Calculated density of states near the Fermi level and defect formation energy of point defects in crystals that contain tantalum

The table below gives the density of states near the Fermi level and defect formation energy of 10 point defects in crystals that contain tantalum, as calculated with r2SCAN in VASP.

| crystal | crystal structure | defect | DOS within 0.4 eV of the Fermi level (states/eV per atom) | defect formation energy (eV) |
|---|---|---|---|---|
| Ta8W | I4/mmm | H interstitial, cell of 28 atoms | 1.1 | −0.45 |
| Ta8Pt | I4/mmm | H interstitial, cell of 28 atoms | 0.7 | −0.27 |
| TiTaAl2 | C2/m | Ta-on-Al antisite (next to 4 Al, 4 Ta and 4 Ti), cell of 36 atoms | 0.6 | 0.96 |
| Ti7TaC4 | R3m | N interstitial, cell of 25 atoms | 0.5 | −4.35 |
| TaNbMo2C2 | P3m1 | Mo vacancy (site 2 of 2), cell of 23 atoms | 0.4 | 4.01 |
| TaC | NiAs type | C interstitial, cell of 37 atoms | 0.4 | 3.97 |
| TaNb3Al12 | P2/m | Al vacancy (site 2 of 6), cell of 31 atoms | 0.3 | 3.02 |
| Ta5NbN6 | Pm | N vacancy (site 6 of 6), cell of 23 atoms | 0.2 | 3.67 |
| Ta2NbN3 | P3 | N vacancy (next to 2 Nb and 3 Ta), cell of 35 atoms | 0.2 | 3.64 |
| Ta2Nb3N5 | P-6m2 | N vacancy (site 1 of 3), cell of 39 atoms | 0.2 | 5.11 |

The defect formation energy ranges from −4.35 eV for the N interstitial in Ti7TaC4 to 5.11 eV for the N vacancy in Ta2Nb3N5. The density of states near the Fermi level generally decreases as the defect formation energy increases. Where the defect formation energy is higher, the density of states near the Fermi level is for the most part lower. The tendency does not hold for the Mo vacancy in TaNbMo2C2 and the N vacancy in Ta2NbN3. With a defect formation energy of 4.01 eV, the Mo vacancy in TaNbMo2C2 lies above the N vacancy in Ta2NbN3 at 3.64 eV, yet the density of states near the Fermi level of the Mo vacancy in TaNbMo2C2 is higher, with 0.4 states/eV per atom against 0.2 states/eV per atom. A mean defect formation energy of 3.89 eV is found for the 5 crystals that contain niobium, and one of −0.03 eV for all other crystals in the table.

Each defect is taken to be neutral. In computing its energy, atoms are exchanged with the pure elements.